### A table of maximum zone-centre phonon frequency without LO shift and volume per atom for crystals of space group R-3m

Here, 8 crystals of space group R-3m are listed with their maximum zone-centre phonon frequency without LO shift and volume per atom. Each value was computed with SevenNet-0+D3(BJ) in SevenNet.

| crystal | max. phonon at Γ, no LO shift (cm⁻¹) | volume per atom (Å³) |
|---|---|---|
| Sb2Te2Se | 176.1 | 29.8 |
| Sb2Se3 | 187.9 | 26.3 |
| CsNaF2 | 264.8 | 19.3 |
| Sb2S3 | 298.9 | 23.6 |
| ZrRuN2 | 381.4 | 10.6 |
| NaLaO2 | 415.9 | 15.9 |
| ScGa6InN8 | 655.5 | 10.1 |
| Y4HfSi3O14 | 793.4 | 10.9 |

The columns for maximum zone-centre phonon frequency without LO shift and volume per atom show a trend. The volume per atom mostly decreases as the maximum zone-centre phonon frequency without LO shift increases. Comparing Sb2S3 and CsNaF2 shows an exception. The maximum zone-centre phonon frequency without LO shift is higher for Sb2S3 (298.9 cm⁻¹) than for CsNaF2 (264.8 cm⁻¹). The volume per atom, however, is larger for Sb2S3 (23.6 Å³) than for CsNaF2 (19.3 Å³).